The density and volume per atom given here for 11 crystals of space group R-3m that contain sulfur are calculated values (r2SCAN+D3(BJ), VASP 6.6.1). The mean atomic mass in the table is determined by the composition alone and is not an output of the calculations.

\begin{tabular}{lrrr}
\hline
crystal & mean atomic mass (u) & density (g/cm³) & volume per atom (Å³) \\
\hline
TiS2 & 37 & 3.0 & 20.82 \\
CuS2 & 43 & 4.4 & 15.97 \\
MgCdS2 & 50 & 4.5 & 18.65 \\
ZrS2 & 52 & 3.7 & 23.23 \\
NbS2 & 52 & 4.4 & 19.70 \\
Sn2SO3 & 53 & 5.4 & 16.33 \\
As4S3 & 57 & 4.4 & 21.36 \\
Sb2S3 & 68 & 4.7 & 24.17 \\
Sc2Te2S & 75 & 4.8 & 25.91 \\
HfS2 & 81 & 5.9 & 22.67 \\
PtSeS & 102 & 8.4 & 20.24 \\
\hline
\end{tabular}

Among the listed crystals, the density is highest for PtSeS (8.4 g/cm³) and lowest for TiS2 (3.0 g/cm³). With some exceptions, the crystals with a higher density are also those with a higher mean atomic mass.

One deviation concerns CuS2 and ZrS2: with 4.4 g/cm³ against 3.7 g/cm³, CuS2 has the higher density, yet its mean atomic mass, 43 u, is lower than the 52 u of ZrS2. Since density is mean atomic mass over volume per atom, ZrS2 is less dense than CuS2 despite its heavier atoms: they take up more room (23.23 Å³ against 15.97 Å³). The same deviation occurs for MgCdS2 relative to As4S3. The higher density belongs to MgCdS2 (4.5 g/cm³ vs. 4.4 g/cm³), but its mean atomic mass is lower (50 u vs. 57 u). For TiS2 3.0 g/cm³, ZrS2 3.7 g/cm³, HfS2 5.9 g/cm³, the density grows with each step down the group of the exchanged element.